For 9 films with (10-10) faces, the ionisation energy, band gap and electron affinity were calculated with PBE+D3, using SIESTA, and the results are collected in the following table. All structures were first relaxed with PBEsol, and the calculations were then performed on them.

| crystal | crystal structure | film | ionisation energy (eV) | band gap (eV) | electron affinity (eV) |
|---|---|---|---|---|---|
| SiC(10-10) | P6_3mc | 5.3 Å, H-capped | 5.1 | 3.213 | 1.94 |
| AlN(10-10) | wurtzite | 10.8 Å | 5.6 | 2.768 | 2.85 |
| AlGa4N5(10-10) | – | 14 Å, Al at the surface | 5.4 | 1.813 | 3.55 |
| GaP(10-10) | wurtzite | 10.0 Å | 5.1 | 1.441 | 3.63 |
| GaN(10-10) | – | 14 Å, Ga at the surface | 5.6 | 1.758 | 3.85 |
| Ga4BN5(10-10) | – | 14 Å, B at the surface | 5.9 | 1.972 | 3.92 |
| Ga4InN5(10-10) | – | 14 Å, In at the surface | 4.6 | 0.635 | 3.94 |
| CdTe(10-10) | P3_121 | 9.1 Å | 4.9 | 0.709 | 4.18 |
| AlInO3(10-10) | P6_3/mmc | 8.5 Å | 5.7 | 1.409 | 4.29 |

SiC(10-10) shows the largest band gap in the table (3.213 eV), while the smallest belongs to Ga4InN5(10-10) (0.635 eV). As the band gap increases, the electron affinity mostly decreases. Not every pair follows this pattern. For Ga4BN5(10-10) the band gap is 1.972 eV and for GaP(10-10) it is 1.441 eV, so Ga4BN5(10-10) has the larger band gap, yet the electron affinity of Ga4BN5(10-10), 3.92 eV, is larger than the 3.63 eV of GaP(10-10).